Table of maximum zone-centre phonon frequency without LO shift and volume per atom for crystals of space group P6_3/mmc

We calculated the maximum zone-centre phonon frequency without LO shift and volume per atom of 9 crystals of space group P6_3/mmc with EAM in LAMMPS. The results are collected in the table below.

```
crystal	max. phonon at Γ, no LO shift (cm⁻¹)	volume per atom (Å³)
TiAg3	218	17.373
Ni	316	10.836
Fe2Pd	255	13.084
Au	119	17.007
Ni2Pd	252	12.860
Cu	269	11.900
Re	247	14.750
Pd	210	14.774
CoCu3	278	11.754
```

The highest maximum zone-centre phonon frequency without LO shift in the table belongs to Ni (316 cm⁻¹), and the lowest to Au (119 cm⁻¹). In general, the maximum zone-centre phonon frequency without LO shift is lower where the volume per atom is larger, although there are exceptions. The tendency does not hold for TiAg3 and Au. For TiAg3, the volume per atom is 17.373 Å³ and the maximum zone-centre phonon frequency without LO shift is 218 cm⁻¹. For Au, they are 17.007 Å³ and 119 cm⁻¹. So TiAg3 has the larger volume per atom but the higher maximum zone-centre phonon frequency without LO shift.